Data set: maximum atomic spin moment and maximum gap near the Fermi level of point defects in crystals that contain sulfur

We calculate the maximum atomic spin moment and maximum gap near the Fermi level of 6 point defects in crystals that contain sulfur with PBE+D3, running CP2K 2026.2, and collect the results in this table. We take the crystal structures from relaxations carried out with PBEsol.

```
crystal     crystal structure                                      defect  max. spin moment of an atom (μB)  max. gap near the Fermi level (eV)
Zn5CdS6                  P3m1  Zn vacancy (site 3 of 5), cell of 35 atoms                             0.000                               1.623
Mg2SeS                   R-3m                  As-doped, cell of 32 atoms                             0.591                               1.491
Al6Te2Se3S                  –           Sb-doped, sheet, cell of 36 atoms                             0.602                               1.249
Zn2SeS                    R3m                  Sb-doped, cell of 28 atoms                             0.510                               1.014
Rb2GeS3                  C2/m                                    16.7% Br                             0.335                               0.883
AgPS3                    C2/m            P interstitial, cell of 31 atoms                             0.347                               0.758
```

At 1.623 eV, the maximum gap near the Fermi level of the Zn vacancy in Zn5CdS6 is the largest in the table. The P interstitial in AgPS3 sits at the other end with 0.758 eV. The maximum atomic spin moment varies without any clear dependence on the maximum gap near the Fermi level.